# Films that contain cobalt: density of states near the Fermi level, work function and net spin moment per atom

The table lists density of states near the Fermi level, work function and net spin moment per atom for 13 films that contain cobalt. All values were calculated with revPBE in SIESTA. Before these calculations, all structures had been relaxed with PBE.

```
crystal           crystal structure                     film  DOS within 0.2 eV of the Fermi level (states/eV per atom)  work function (eV)  net moment per atom (μB)
CaCo2P2(100)                 I4/mmm                    7.7 Å                                                       0.55                 3.7                       0.0
Mn3CoB4(001)                      –   8 Å, Co at the surface                                                       0.61                 4.6                       0.8
FeCo(110)                 CsCl type                   10.0 Å                                                       0.61                 4.4                       2.3
HfGa2Co3(110)                     –  12 Å, Hf at the surface                                                       0.64                 3.6                       0.0
Fe2CoNi(110)                 P4/mmm                    8.2 Å                                                       0.71                 4.4                       2.0
ZnCo(10-10)                  P6/mmm                   11.3 Å                                                       0.81                 4.1                       0.7
Fe7Co2C3(100)                     –   8 Å, Co at the surface                                                       0.87                 3.7                       1.5
Fe5Co6Ni9(111)                    –  10 Å, Co at the surface                                                       0.91                 4.6                       1.5
CrFeCoSi(110)                 F-43m                    4.0 Å                                                       1.03                 4.4                       1.6
Co3W(111)                Cu3Au type                    8.3 Å                                                       1.03                 4.7                       0.3
HfCo2Ni2As2(001)                  –   8 Å, Co at the surface                                                       1.05                 4.3                       0.4
CoAg(11-20)                    R-3m                    6.8 Å                                                       1.07                 3.8                       0.9
CoRh(11-20)                 WC type                    4.0 Å                                                       1.30                 4.0                       1.5
```

Of all crystals listed, CoRh(11-20) has the highest density of states near the Fermi level (1.30 states/eV per atom) and CaCo2P2(100) the lowest (0.55 states/eV per atom). For these crystals, the net spin moment per atom and the density of states near the Fermi level appear unrelated.